## Computed minimum direct gaps for a set of crystals that contain boron

The following table gives the minimum direct gaps of 11 crystals that contain boron, as calculated in SIESTA with RPBE. All calculations used structures that had been relaxed beforehand with PBEsol. The mean atomic mass column follows from the chemical formula and does not depend on the calculations.

| crystal | structure | minimum direct gap (eV) | mean atomic mass (u) |
|---|---|---|---|
| BN | wurtzite | 8.5 | 12.4 |
| BN | zinc blende | 8.9 | 12.4 |
| AlB3P2N2 | P3m1 | 1.1 | 18.7 |
| ScGa2B3N6 | Cm | 2.9 | 25.1 |
| Sc3BN4 | Pm | 1.0 | 25.2 |
| Sr2MgB2O6 | C2/m | 5.0 | 28.8 |
| Al2InBN4 | Cm | 2.0 | 29.5 |
| Sc2InBN4 | Cm | 1.1 | 33.9 |
| AlGa2BP4 | Pm | 0.9 | 37.6 |
| Ga2InBN4 | Cm | 1.4 | 40.1 |
| Ga3In2BN6 | P3m1 | 0.8 | 44.5 |

In most cases, a larger minimum direct gap goes together with a lower mean atomic mass. Compare Sr2MgB2O6 and AlB3P2N2: the minimum direct gap is larger for Sr2MgB2O6 (5.0 eV as opposed to 1.1 eV), yet the mean atomic mass of Sr2MgB2O6 is higher, at 28.8 u against 18.7 u. The largest minimum direct gap in the table belongs to BN (zinc blende) (8.9 eV), and the smallest belongs to Ga3In2BN6 (0.8 eV).